Below you'll find 10 crystals that contain germanium with their formation energy and density. These are calculated values. The method was LDA, run in SIESTA 5.4.2. With LDA, volumes usually come out slightly too small. The densities come out slightly too high as a result.

```
crystal       structure  formation energy (eV/atom)  density (g/cm³)
SiGe6Pb            Amm2                        0.14            5.710
GeSnBi2Te5          R3m                       -0.18            7.254
CoPtSiGe           P4mm                       -0.35           11.140
Ge3N4             I-43d                       -0.39            5.810
Ge7C               C2/m                        0.29            5.508
Pt8Si3Ge             Pm                       -0.58           16.433
Ga2Ge3Se6           R3m                       -0.36            5.794
GeSe          rock salt                       -0.27            5.760
GeTe        zinc blende                        0.26            4.550
NiPdSiGe           P2_1                       -0.44            8.078
```

- Density and formation energy mostly move in opposite directions. Where the density is higher, the formation energy is usually lower.
- GeSnBi2Te5 and Ga2Ge3Se6 go against this. GeSnBi2Te5 has the higher density, 7.254 g/cm³ against 5.794 g/cm³. Yet its formation energy is higher, -0.18 eV/atom against -0.36 eV/atom.
- The 4 crystals that contain silicon have a mean density of 10.340 g/cm³. The others average 5.779 g/cm³.
- Pt8Si3Ge comes out with the highest density, 16.433 g/cm³. At the other end is GeTe, with 4.550 g/cm³.